### Formation energy, transverse speed of sound, volume per atom and elastic constant C12 calculated for crystals that contain gold

We calculated the formation energy, transverse speed of sound, volume per atom and elastic constant C12 of 9 crystals that contain gold with PET-MAD-S 1.6 in UPET. The table gives the values.

```json
[
  {"crystal": "Ca2AuN (R3m)", "formation energy (eV/atom)": -0.8870, "transverse speed of sound (km/s)": 2.3, "volume per atom (Å³)": 20.107, "C12 (GPa)": 38.33},
  {"crystal": "AuPt (R-3m)", "formation energy (eV/atom)": 0.0279, "transverse speed of sound (km/s)": 1.3, "volume per atom (Å³)": 16.319, "C12 (GPa)": 158.20},
  {"crystal": "Mg2AuN (R3m)", "formation energy (eV/atom)": -0.7064, "transverse speed of sound (km/s)": 2.5, "volume per atom (Å³)": 14.280, "C12 (GPa)": 54.89},
  {"crystal": "CuAgAuSn (P3m1)", "formation energy (eV/atom)": 0.1937, "transverse speed of sound (km/s)": 0.6, "volume per atom (Å³)": 18.089, "C12 (GPa)": 89.66},
  {"crystal": "Zn2Au3 (R-3m)", "formation energy (eV/atom)": -0.0585, "transverse speed of sound (km/s)": 1.1, "volume per atom (Å³)": 16.484, "C12 (GPa)": 99.39},
  {"crystal": "NbAu3 (P4/mmm)", "formation energy (eV/atom)": -0.1113, "transverse speed of sound (km/s)": 1.6, "volume per atom (Å³)": 17.790, "C12 (GPa)": 115.05},
  {"crystal": "CdAg2Au (P-3m1)", "formation energy (eV/atom)": -0.0430, "transverse speed of sound (km/s)": 1.4, "volume per atom (Å³)": 18.152, "C12 (GPa)": 80.31},
  {"crystal": "Ga3In2AuSb6 (P3m1)", "formation energy (eV/atom)": -0.1393, "transverse speed of sound (km/s)": 1.8, "volume per atom (Å³)": 30.868, "C12 (GPa)": 32.79},
  {"crystal": "Cu3Au2PdSn6 (R3)", "formation energy (eV/atom)": -0.1181, "transverse speed of sound (km/s)": 1.6, "volume per atom (Å³)": 20.358, "C12 (GPa)": 84.02}
]
```

The elastic constant C12 and the formation energy mostly rose together: crystals with a higher elastic constant C12 generally showed a higher formation energy. The tendency did not hold for NbAu3 and CuAgAuSn. Although the elastic constant C12 of NbAu3 was higher (115.05 GPa, compared with 89.66 GPa), its formation energy came out lower (-0.1113 eV/atom, compared with 0.1937 eV/atom). The elastic constant C12 ranged from 32.79 GPa for Ga3In2AuSb6 to 158.20 GPa for AuPt, so these two crystals had the lowest and the highest elastic constant C12 in the set.